For 8 crystals of two elements, the minimum direct gaps were calculated with LAK using VASP. The results are given below. The geometries used here had been relaxed with HSE06+D3. The mean atomic mass is derived from the formula of each crystal and is not a calculated quantity.

```json
[
  {"crystal": "CO2", "structure": "P4_2/mnm", "mean atomic mass (u)": 14.67, "minimum direct gap (eV)": 7.250},
  {"crystal": "CO2", "structure": "Pa-3", "mean atomic mass (u)": 14.67, "minimum direct gap (eV)": 7.096},
  {"crystal": "Se2C", "structure": "P4_2/mnm", "mean atomic mass (u)": 56.65, "minimum direct gap (eV)": 2.643},
  {"crystal": "Se2C", "structure": "rutile", "mean atomic mass (u)": 56.65, "minimum direct gap (eV)": 2.587},
  {"crystal": "NiO2", "structure": "CdI2 type", "mean atomic mass (u)": 30.23, "minimum direct gap (eV)": 1.813},
  {"crystal": "Te2C", "structure": "P4_2/mnm", "mean atomic mass (u)": 89.07, "minimum direct gap (eV)": 1.795},
  {"crystal": "BiSe2", "structure": "C2/m", "mean atomic mass (u)": 122.31, "minimum direct gap (eV)": 1.327},
  {"crystal": "Sb2Te3", "structure": "R-3m", "mean atomic mass (u)": 125.26, "minimum direct gap (eV)": 0.216}
]
```

Where the mean atomic mass is higher, the minimum direct gap is usually smaller. Se2C (P4_2/mnm) and NiO2 run against this tendency: Se2C (P4_2/mnm) has the higher mean atomic mass (56.65 u against 30.23 u), yet its minimum direct gap is larger (2.643 eV against 1.813 eV). Averaged over the 3 crystals that contain oxygen, the minimum direct gap is 5.386 eV, against 1.714 eV for the rest. Of the crystals listed, CO2 (P4_2/mnm) has the largest minimum direct gap (7.250 eV) and Sb2Te3 the smallest minimum direct gap (0.216 eV).